# Table of effective electron mass, volume per atom, formation energy and band gap for crystals that contain oxygen

The effective electron mass, volume per atom, formation energy and band gap given here for 10 crystals that contain oxygen come from PBEsol calculations in VASP.

```
crystal     structure  electron mass (mₑ)  volume per atom (Å³)  formation energy (eV/atom)  band gap (eV)
Ca4OF6       P4_2/nmc               0.567                 14.28                      -3.780          4.840
LaY5Al2O12         Cm               0.497                 13.21                      -3.532          4.313
Sc3InO6            Pc               0.576                 11.49                      -3.097          3.736
Sr3Zr2HfO9       Cmmm               0.483                 14.00                      -3.398          3.403
ZrHf2SiO8        Cmmm               0.937                 11.22                      -3.299          2.608
Sc3SbO6            R3               1.309                 12.29                      -2.994          2.593
Mg2ZrHfO6        I4/m               0.325                 12.20                      -2.920          2.037
Ca3HfTiO7        I4mm               0.647                 12.86                      -3.230          1.679
NaLu2AgO4       I-4m2               0.315                 12.89                      -2.635          0.398
GaInAg2O4        P2/c               0.306                 13.23                      -1.201          0.382
```

A larger band gap tends to go with a lower formation energy. Against this, Sc3InO6 has a larger band gap than ZrHf2SiO8 (3.736 eV against 2.608 eV) but a higher formation energy (-3.097 eV/atom against -3.299 eV/atom). The band gap ranges from 0.382 eV for GaInAg2O4 to 4.840 eV for Ca4OF6.

With PBEsol, calculated band gaps are usually smaller than those measured.